# Calculated band gap and longitudinal speed of sound of crystals of space group C2/m

The table below gives the band gap and longitudinal speed of sound of 10 crystals of space group C2/m, all calculated with PBEsol in the unnamed plane-wave code.

```
crystal,band gap (eV),longitudinal speed of sound (km/s)
HfCu2Se3,0.37,3.492
GeSn5Se6,0.00,4.032
ThZr2O6,4.39,5.754
ScInCu2O4,1.17,5.886
Hf2Nb4C3,0.00,5.899
Al2GaInCu4O8,1.23,6.530
Al5Ni,0.00,6.759
MoP2,0.00,7.719
NbAlO4,3.57,8.172
Si4C,0.00,8.954
```

Across the table, the band gap does not follow the longitudinal speed of sound in any evident way. The 4 crystals that contain oxygen have a mean band gap of 2.59 eV, against 0.06 eV for the others.